**Calculated values: minimum direct gap, ionisation energy and electron affinity of films with (001) faces**

This table gives calculated minimum direct gap, ionisation energy and electron affinity for 10 films with (001) faces. The calculations used HSE06@PBE and were run in GPAW 26.7.0. For the relaxation of the structures, which was done first, LDA was used.

| crystal | crystal structure | film | minimum direct gap (eV) | ionisation energy (eV) | electron affinity (eV) |
|---|---|---|---|---|---|
| SiO2(001) | P4_32_12 | 15.5 Å | 5.850 | 9.28 | 3.479 |
| NaF(001) | rock salt | 9.0 Å | 7.831 | 8.65 | 0.817 |
| AlGaO3(001) | C2/m | 11.0 Å | 3.495 | 8.13 | 4.699 |
| TaNO(001) | P2_1/c | 7.6 Å | 3.162 | 7.63 | 4.483 |
| RbF(001) | rock salt | 13.7 Å | 6.947 | 7.44 | 0.617 |
| MgO(001) | rock salt | 10.4 Å | 5.239 | 6.48 | 1.238 |
| Ta2O5(001) | C2/m | 3.4 Å | 2.871 | 6.43 | 3.615 |
| Na4Br2O(001) | I4/mmm | 7.3 Å | 3.772 | 5.47 | 1.698 |
| PdPtSe2S2(001) | P2_1/c | 8.4 Å | 0.801 | 5.25 | 4.684 |
| PbS(001) | rock salt | 14.6 Å | 1.020 | 4.36 | 3.335 |

At 7.831 eV, NaF(001) has the largest minimum direct gap in the table, and PdPtSe2S2(001), at 0.801 eV, has the smallest. Crystals with a larger minimum direct gap generally have a higher ionisation energy as well. Compared with AlGaO3(001), RbF(001) has a larger minimum direct gap (6.947 eV versus 3.495 eV) but a lower ionisation energy (7.44 eV versus 8.13 eV), contrary to the general pattern. Similarly, MgO(001) has a larger minimum direct gap than TaNO(001) (5.239 eV and 3.162 eV, respectively), whereas its ionisation energy is lower, at 6.48 eV against 7.63 eV for TaNO(001).